Density, Young's modulus and elastic constant C13 in crystals that contain phosphorus

Here we compare 12 crystals that contain phosphorus. We calculate their density, Young's modulus and elastic constant C13 with PET-OMat-S, using UPET.

```
crystal	structure	density (g/cm³)	Young's modulus (GPa)	C13 (GPa)
VPO4	I-4	2.2	22	9.45
ZnPtP2	R3m	6.8	28	64.06
In2AsP	I-42d	5.0	73	39.85
AlIn4P5	R3m	4.2	85	32.34
Al4In3As4P3	R3m	4.1	87	32.82
Ba2Pd4Ge3P	P4mm	7.4	89	54.41
Al3GaInP5	R3m	3.2	110	38.03
AlGa4P5	I-4	3.7	122	53.13
CaFeCoP2	I-4m2	5.0	137	50.58
Co2GeP	P-6m2	7.2	166	130.28
ScCo3P2	P6/mmm	6.3	226	126.74
W3P2C	R32	13.0	363	183.94
```

Where the elastic constant C13 is higher, the density tends to be higher too. Al3GaInP5 and AlIn4P5 break the tendency. The elastic constant C13 is higher for Al3GaInP5 (38.03 GPa, against 32.34 GPa), while the density is lower for Al3GaInP5 (3.2 g/cm³, against 4.2 g/cm³). If we take the 4 crystals that contain aluminium, their density averages 3.8 g/cm³. The rest average 6.6 g/cm³. The density ranges from 2.2 g/cm³ for VPO4 to 13.0 g/cm³ for W3P2C.

Whether all of these crystals can be made remains open, since calculations of this kind do not settle it. Some exist only on paper.